Films that contain gallium, calculated work function and density of states near the Fermi level

The work function and density of states near the Fermi level of 9 films that contain gallium in this table come from PBE calculations in CP2K 2026.2. The crystal structures were relaxed beforehand with PBEsol.

```
crystal        crystal structure                    film  work function (eV)  DOS within 0.2 eV of the Fermi level (states/eV per atom)
Nb9Ga2Sn(111)                  –  7 Å, Ga at the surface               4.779                                                      1.298
Ta3Ga2(100)               P4/mbm                   3.4 Å               4.542                                                      0.959
GaFe6Sn(0001)                  –  8 Å, Ga at the surface               4.643                                                      0.849
AlGaIrRu(110)               P4mm                   8.5 Å               4.922                                                      0.730
ScGa4Mo2(101)             I4/mmm                   8.2 Å               4.718                                                      0.541
YGa3Pt(100)                I-4m2                   6.1 Å               3.966                                                      0.502
Ga3Pt2(0001)               P-3m1                   5.2 Å               4.474                                                      0.397
GaAu(001)                   Pnma                  12.7 Å               4.285                                                      0.341
GaPt(110)                  P2_13                   6.9 Å               4.490                                                      0.309
```

- Where the work function is larger, the density of states near the Fermi level is usually higher too.
- GaPt(110) does not fit this trend. Its work function is larger than that of YGa3Pt(100) (4.490 eV against 3.966 eV), yet its density of states near the Fermi level is lower (0.309 states/eV per atom against 0.502 states/eV per atom).
- AlGaIrRu(110) is also an exception. Its work function is larger than that of Ta3Ga2(100) (4.922 eV against 4.542 eV), yet its density of states near the Fermi level is lower (0.730 states/eV per atom against 0.959 states/eV per atom).
- Work function ranges from 3.966 eV for YGa3Pt(100) to 4.922 eV for AlGaIrRu(110).
- Averaged over the 3 crystals that contain platinum, the work function is 4.310 eV. The remaining crystals average 4.648 eV.